**Band gap, density and volume per atom of crystals of space group I-4m2**

The table below gives the band gap, density and volume per atom of 14 crystals of space group I-4m2, calculated with r2SCAN+D3(BJ) in VASP. Mean atomic masses are included for reference. They are fixed by the composition and do not come from the calculations.

| crystal | band gap (eV) | density (g/cm³) | volume per atom (Å³) | mean atomic mass (u) |
|---|---|---|---|---|
| GaSb | 0.0 | 6.942 | 22.90 | 95.7 |
| AlIn2P3 | 1.9 | 4.117 | 23.50 | 58.3 |
| AlGa4SbAs4 | 0.9 | 5.112 | 23.63 | 72.7 |
| Al8Sb4As3P | 1.0 | 3.924 | 25.36 | 59.9 |
| Al4GaSb2As3 | 1.0 | 4.304 | 24.92 | 64.6 |
| RbCa2AsSe | 0.7 | 2.650 | 40.05 | 63.9 |
| Ge2CO2 | 2.0 | 5.370 | 11.70 | 37.9 |
| Al3Sb2As | 1.3 | 4.120 | 26.83 | 66.6 |
| AlSb | 0.0 | 5.428 | 22.75 | 74.4 |
| RbHg2AsSe | 0.0 | 6.330 | 33.61 | 128.1 |
| Al4GaAs3P2 | 1.8 | 3.576 | 21.56 | 46.4 |
| InSb | 0.0 | 7.280 | 26.98 | 118.3 |
| In5As4P | 0.3 | 5.459 | 27.52 | 90.5 |
| AlGa4As4P | 1.5 | 4.812 | 21.97 | 63.7 |

Among the crystals that contain aluminium, 8 in all, the mean band gap comes to 1.2 eV, whereas the other entries give a mean of 0.5 eV. There is a general tendency for the band gap to be smaller where the mean atomic mass is higher, although the pattern is not strict. Al3Sb2As and RbCa2AsSe illustrate an exception: the mean atomic mass of Al3Sb2As (66.6 u) is higher than that of RbCa2AsSe (63.9 u), but the band gap of Al3Sb2As (1.3 eV) is larger than that of RbCa2AsSe (0.7 eV).